The table lists the formation energy, volume per atom and density of 8 crystals that contain rhenium, as calculated with PBE in the unnamed code.

| crystal | structure | formation energy (eV/atom) | volume per atom (Å³) | density (g/cm³) |
|---|---|---|---|---|
| Re3B | Cmcm | -0.20 | 12.52 | 18.88 |
| AgRe | CsCl type | 1.22 | 15.86 | 15.39 |
| ScTa3Re2 | Imm2 | -0.19 | 18.21 | 14.60 |
| ReB2 | P6_3/mmc | -0.43 | 9.17 | 12.55 |
| ScNb3Re2 | Imm2 | -0.14 | 18.20 | 10.58 |
| ReMoTe2S2 | Imm2 | -0.48 | 22.41 | 7.43 |
| ReMoO6 | P2/m | -1.76 | 14.99 | 5.24 |
| NaReO4 | I4_1/a | -1.86 | 14.99 | 5.04 |

- With 1.22 eV/atom, the formation energy of AgRe is the highest in the table. That of NaReO4, -1.86 eV/atom, is the lowest.
- A general tendency is observed for the density and the formation energy to rise together.
- An exception is formed by Re3B and ScNb3Re2: Re3B has the higher density (18.88 g/cm³ against 10.58 g/cm³), yet its formation energy is lower (-0.20 eV/atom against -0.14 eV/atom).